The values below were calculated, not measured. They cover mean nearest-neighbour distance and density for 10 crystals that contain tellurium and were obtained with PBEsol in GPAW. Mean atomic masses were taken from the formulas and were not a result of the calculations.

\begin{tabular}{lrrr}
\hline
crystal & mean nearest-neighbour distance (Å) & density (g/cm³) & mean atomic mass (u) \\
\hline
HgTe (P6\_3mc) & 2.82 & 7.88 & 164.1 \\
Mg2Zn2Te3Se (Fmm2) & 2.56 & 4.62 & 80.1 \\
GaIn2Te3 (P-3m1) & 3.00 & 6.89 & 113.7 \\
Ca2TeSe (P4/nmm) & 2.96 & 4.19 & 71.7 \\
Pb4Te3Se (Pm-3m) & 3.18 & 8.37 & 161.3 \\
CuTe (rock salt) & 2.70 & 8.10 & 95.6 \\
SnPbTeS (Cm) & 2.93 & 7.16 & 121.4 \\
Cd5HgTe3Se3 (Cm) & 2.67 & 6.16 & 115.2 \\
KLiTe2 (P6\_3/mmc) & 3.01 & 3.70 & 75.3 \\
GaInTeSe (P4mm) & 3.02 & 7.03 & 97.8 \\
\hline
\end{tabular}

The data gave no sign of a clear link between mean nearest-neighbour distance and density. Calculations of this kind do not show whether all of these crystals can be made, and some of them exist only on paper.